Transverse speed of sound, density and bulk modulus for a set of crystals of space group Cm that contain tellurium

Using PET-OMAD-S as implemented in UPET, the transverse speed of sound, density and bulk modulus of 11 crystals of space group Cm that contain tellurium were calculated. The results are shown below.

\begin{tabular}{lrrr}
\hline
crystal & transverse speed of sound (km/s) & density (g/cm³) & bulk modulus (GPa) \\
\hline
Mg2TeS & 2.1 & 3.154 & 42.4 \\
Mg5TeSe3S & 3.1 & 4.140 & 60.4 \\
Zn4TeSe2S & 2.3 & 5.255 & 60.7 \\
Zn3CdTeSe2S & 2.1 & 5.359 & 57.8 \\
ZnCd3TeSe2S & 1.8 & 5.513 & 52.4 \\
Cd4TeSe2S & 1.6 & 5.565 & 49.7 \\
Be3Cd5Te8 & 1.8 & 5.734 & 44.7 \\
Zn3Cd5Te8 & 1.7 & 5.810 & 42.9 \\
Cu2HgSiTeSeS2 & 2.0 & 6.027 & 64.8 \\
Zn2Cd3HgTe6 & 1.6 & 6.175 & 42.5 \\
Hg4TeSe2S & 1.3 & 7.949 & 48.0 \\
\hline
\end{tabular}

The transverse speed of sound is highest for Mg5TeSe3S and lowest for Hg4TeSe2S, with values of 3.1 km/s and 1.3 km/s. Where the transverse speed of sound is higher, the density is mostly lower. For Cu2HgSiTeSeS2 (transverse speed of sound 2.0 km/s, density 6.027 g/cm³) and Cd4TeSe2S (transverse speed of sound 1.6 km/s, density 5.565 g/cm³), the tendency fails: the higher transverse speed of sound belongs to Cu2HgSiTeSeS2, yet its density is higher. Among the 3 crystals that contain mercury, the transverse speed of sound averages 1.6 km/s, while the others average 2.1 km/s.